# Table of Debye temperatures for crystals that contain iron

For this exercise we computed the Debye temperatures of 8 crystals that contain iron with MEAM, using LAMMPS, and collected the results in the following table. The mean atomic mass in the table is not a result of the calculations, since it follows directly from the chemical formula.

<table>
<tr><th>crystal</th><th>mean atomic mass (u)</th><th>elastic Debye temperature (K)</th></tr>
<tr><td>MnFeCo2 (P2/m)</td><td>57</td><td>394</td></tr>
<tr><td>MnFe4Co3 (Pm)</td><td>57</td><td>418</td></tr>
<tr><td>FeNi2 (I4/mmm)</td><td>58</td><td>427</td></tr>
<tr><td>Fe2CoNi2 (P4/m)</td><td>58</td><td>450</td></tr>
<tr><td>FeCo3Ni (R3m)</td><td>58</td><td>455</td></tr>
<tr><td>FeCoNi6 (Pmm2)</td><td>58</td><td>464</td></tr>
<tr><td>MnFe2Ni9 (P4/mmm)</td><td>58</td><td>470</td></tr>
<tr><td>FeCoNi6 (P4/mmm)</td><td>58</td><td>482</td></tr>
</table>

On the whole, the mean atomic mass rises along with the Debye temperature: where the Debye temperature is higher, the mean atomic mass is usually higher too. Grouping the crystals gives the following means for the Debye temperature: 427 K for the 3 that contain manganese, and 456 K for the remainder.